The table lists in-plane Young's modulus, electron affinity, mean nearest-neighbour distance and ionisation energy for 8 single layers. All values were calculated with PBE in CP2K.

| crystal | in-plane Young's modulus (N/m) | electron affinity (eV) | mean nearest-neighbour distance (Å) | ionisation energy (eV) |
|---|---|---|---|---|
| HfS3 | 93.58 | 4.93 | 2.341 | 6.15 |
| In2SeS | 49.64 | 3.77 | 2.624 | 5.54 |
| PbBi2Te4 | 68.88 | 4.48 | 3.166 | 5.45 |
| SnBiSbTe4 | 73.18 | 4.43 | 3.121 | 5.13 |
| Ge3SnC4 | 127.25 | 2.73 | 1.901 | 4.78 |
| B3PN2 | 207.81 | 2.67 | 1.542 | 4.72 |
| GeSn3C4 | 106.92 | 3.29 | 1.974 | 4.64 |
| PbSe | 48.98 | 3.32 | 2.840 | 4.58 |

For in-plane Young's modulus, the top value is 207.81 N/m, for B3PN2. The bottom value is 48.98 N/m, for PbSe. There is a tendency here. Crystals with a larger mean nearest-neighbour distance usually have a lower in-plane Young's modulus. An example that breaks the trend is PbBi2Te4, whose mean nearest-neighbour distance of 3.166 Å is larger than the 2.840 Å of PbSe, but whose in-plane Young's modulus of 68.88 N/m is higher than the 48.98 N/m of PbSe.